Maximum zone-centre phonon frequency without LO shift, bulk modulus, shear modulus and density of crystals of space group Amm2

For 11 crystals of space group Amm2, maximum zone-centre phonon frequency without LO shift, bulk modulus, shear modulus and density were calculated with PET-OMat-S using UPET 0.3.1. The results are tabulated below.

| crystal | max. phonon at Γ, no LO shift (cm⁻¹) | bulk modulus (GPa) | shear modulus (GPa) | density (g/cm³) |
|---|---|---|---|---|
| MnZn3Te3Se | 192.1 | 44 | 17.8 | 5.2 |
| MnFeCo3Pd3 | 245.3 | 139 | 63.4 | 9.6 |
| ZrWSi4 | 404.6 | 146 | 65.3 | 7.0 |
| Fe2Ni4PdPt | 256.0 | 166 | 82.3 | 10.9 |
| TaNbMoP3 | 398.6 | 195 | 122.5 | 8.2 |
| MnWSi2 | 512.6 | 199 | 75.5 | 9.3 |
| FePdB2 | 722.1 | 221 | 89.3 | 8.2 |
| Co3Ni3W2 | 279.0 | 256 | 115.0 | 12.8 |
| TaCo4Ir2W | 266.1 | 268 | 143.4 | 15.7 |
| VWB2 | 696.4 | 295 | 208.3 | 10.9 |
| VCr3B3C | 833.8 | 297 | 202.1 | 6.3 |

In most cases, the maximum zone-centre phonon frequency without LO shift increases as the bulk modulus does. TaCo4Ir2W departs from this. Its bulk modulus is higher than that of ZrWSi4 (268 GPa against 146 GPa), yet its maximum zone-centre phonon frequency without LO shift is lower (266.1 cm⁻¹ against 404.6 cm⁻¹). The 3 crystals that contain boron have a mean maximum zone-centre phonon frequency without LO shift of 750.8 cm⁻¹, the others one of 319.3 cm⁻¹.